## Table of minimum direct gaps for crystals that contain antimony

The table below gives the minimum direct gaps of 11 crystals that contain antimony, calculated with mBJ in VASP. Before these calculations, the structures were relaxed with PBEsol. Unlike the other columns, the mean atomic mass is taken from the formula rather than from the calculations.

| crystal | minimum direct gap (eV) | mean atomic mass (u) |
|---|---|---|
| In4Sb3As (P-43m) | 0.3 | 112.44 |
| GaInSb2 (R3m) | 0.2 | 107.02 |
| GaInSb2 (P-4m2) | 0.4 | 107.02 |
| GaIn3Sb2As2 (Fmm2) | 0.3 | 100.94 |
| Ge2BiSbSe5 (Cm) | 0.2 | 96.76 |
| Al2GaSb2As (P3m1) | 0.3 | 73.69 |
| Ta3SbO10 (Pmm2) | 2.9 | 58.90 |
| Li2CuSb (F-43m) | 1.7 | 49.80 |
| Li2BiSbO6 (R3) | 3.1 | 44.06 |
| LiSb3O8 (P2_1/c) | 2.7 | 41.68 |
| Li3Sb (Fm-3m) | 3.1 | 35.65 |

There is a general tendency for the mean atomic mass to be lower where the minimum direct gap is larger. For In4Sb3As and Ge2BiSbSe5 the tendency is reversed. The minimum direct gap is 0.3 eV for In4Sb3As and 0.2 eV for Ge2BiSbSe5, while the mean atomic mass is 112.44 u and 96.76 u, so that the mean atomic mass of In4Sb3As is higher despite its larger minimum direct gap.

Comparing GaInSb2 (P-4m2) with Al2GaSb2As gives a further counterexample: the minimum direct gap is 0.4 eV for GaInSb2 (P-4m2) and 0.3 eV for Al2GaSb2As, whereas the mean atomic mass is 107.02 u for GaInSb2 (P-4m2) and 73.69 u for Al2GaSb2As, so the mean atomic mass of GaInSb2 (P-4m2) is higher despite its larger minimum direct gap. Taking separately the 3 crystals that contain oxygen, I find a mean minimum direct gap of 2.9 eV, compared with 0.8 eV for the other crystals.